# Table of lattice parameter b and lattice parameter a for crystals of space group P1 that contain sulfur

For 9 crystals of space group P1 that contain sulfur, the lattice parameter b and lattice parameter a were calculated with PET-MAD-S 1.6+D3(BJ) using UPET 0.3.1 and are given below.

| crystal | b (Å) | a (Å) |
|---|---|---|
| Mg2Ag4Ge2Te5S3 | 7.2325 | 7.23 |
| Al4Cu4TeSe3S4 | 5.4779 | 5.46 |
| ZrSn3Se3S5 | 7.4436 | 6.04 |
| Zn2Cd4Te5S | 7.5680 | 6.24 |
| Mg2Ag4Ge2Te7S | 7.5014 | 7.48 |
| Rb4B4Se5S7 | 7.1287 | 5.82 |
| Al4Cu4Te3SeS4 | 5.5817 | 5.59 |
| GeSnTe3S | 6.0505 | 5.91 |
| ZnCu2SnSe3S | 5.6122 | 5.59 |

Among these crystals, the lattice parameter a is largest for Mg2Ag4Ge2Te7S, at 7.48 Å, and smallest for Al4Cu4TeSe3S4, at 5.46 Å. The lattice parameter a and the lattice parameter b tend to rise together: a larger lattice parameter a usually comes with a larger lattice parameter b.

The tendency fails for Mg2Ag4Ge2Te5S3 and ZrSn3Se3S5. Although Mg2Ag4Ge2Te5S3 has the larger lattice parameter a, 7.23 Å against 6.04 Å, its lattice parameter b of 7.2325 Å is smaller than the 7.4436 Å of ZrSn3Se3S5. A mean lattice parameter a of 6.87 Å is found for the 3 crystals that contain germanium, against 5.79 Å for the remaining ones.